### Single layers: mean nearest-neighbour distance, energy above the bulk and minimum direct gap

The table below lists mean nearest-neighbour distance, energy above the bulk and minimum direct gap for 10 single layers, calculated with PBE+D3(BJ) in VASP.

```
crystal,mean nearest-neighbour distance (Å),energy above the bulk (J/m²),minimum direct gap (eV)
Mo2TeSe3,2.561,0.6,1.39
LiHf2CuSe5,2.556,0.5,0.39
ZrPtSe2S2,2.482,0.5,0.88
Pt2SnSe5S,2.502,0.5,1.29
GaSb2AsP2,2.476,0.5,0.78
SnPbO2,2.281,0.5,2.54
Zr2HfTiS8,2.426,0.4,1.13
BeCl2,2.252,0.2,6.32
ZnCdCl4,2.515,0.2,4.10
Cd2HgCl6,2.664,0.2,2.89
```

Sorted by energy above the bulk, the mean nearest-neighbour distance values are scattered without a clear pattern.